Table of defect formation energy and maximum gap near the Fermi level for point defects in crystals that contain titanium

Below are 9 point defects in crystals that contain titanium with their defect formation energy and maximum gap near the Fermi level. The values come from r2SCAN calculations in GPAW 26.7.0.

| crystal | crystal structure | defect | defect formation energy (eV) | max. gap near the Fermi level (eV) |
|---|---|---|---|---|
| BaSr2Ti3O9 | P-3m1 | Ti vacancy (site 1 of 2), cell of 29 atoms | 15.8 | 1.264 |
| HfTiS4 | Pc | Ti vacancy, cell of 23 atoms | 6.8 | 0.792 |
| TiVO3 | R3c | Ti vacancy, cell of 39 atoms | 4.8 | 0.228 |
| ZrTiPt2Sn2 | R3m | Pt-on-Zr antisite, cell of 24 atoms | 4.3 | 0.543 |
| TiSn3SeS7 | Cm | Sn vacancy (next to 6 S), cell of 23 atoms | 2.4 | 1.035 |
| TiSiO4 | F-43m | Si-on-Ti antisite, cell of 24 atoms | 1.2 | 4.107 |
| HfTi2Si3C6 | P31m | Hf-on-Ti antisite, cell of 36 atoms | 0.5 | 1.335 |
| Ti5SiN8 | I-4 | H interstitial, cell of 29 atoms | 0.3 | 1.287 |
| ZrTi2Pb3O9 | Pm | Zr-on-Ti antisite (5-fold site), cell of 30 atoms | −0.9 | 2.620 |

The defect formation energy ranges from −0.9 eV for the Zr-on-Ti antisite in ZrTi2Pb3O9 to 15.8 eV for the Ti vacancy in BaSr2Ti3O9. There is a general tendency for the defect formation energy to decrease as the maximum gap near the Fermi level increases.

The Ti vacancy in BaSr2Ti3O9 and the Pt-on-Zr antisite in ZrTiPt2Sn2 go against this: the Ti vacancy in BaSr2Ti3O9 has the larger maximum gap near the Fermi level (1.264 eV against 0.543 eV), yet its defect formation energy is higher (15.8 eV against 4.3 eV). For the 3 crystals that contain silicon, the mean defect formation energy is 0.7 eV. The remaining crystals give 5.5 eV.